Here I collect 7 crystals of space group P1 that contain sulfur together with their lattice parameter c, lattice parameter b and density. All values come from my own PET-OMAD-S+D3(BJ) calculations in UPET 0.3.1.

```
crystal,c (Å),b (Å),density (g/cm³)
H2SO3,5.8223,4.778,2.08
ZnCu2SnSeS3,6.5887,5.383,5.18
ZnCu2SnSe2S2,6.6600,5.460,5.47
ZnCu2SnSe3S,6.7482,5.522,5.73
SiGe3Se4S4,7.5372,6.089,4.22
SiGeSe2S2,7.5583,6.036,3.99
Si3GeSe4S4,7.5649,5.987,3.76
```

On the whole, crystals with a larger lattice parameter b also have a larger lattice parameter c, though the rule is not strict. Not every pair fits. For SiGe3Se4S4 and Si3GeSe4S4 the lattice parameter b is 6.089 Å and 5.987 Å, the lattice parameter c 7.5372 Å and 7.5649 Å, so SiGe3Se4S4 has the smaller lattice parameter c in spite of its larger lattice parameter b. At one end of the range in lattice parameter c stands Si3GeSe4S4 with 7.5649 Å, at the other H2SO3 with 5.8223 Å.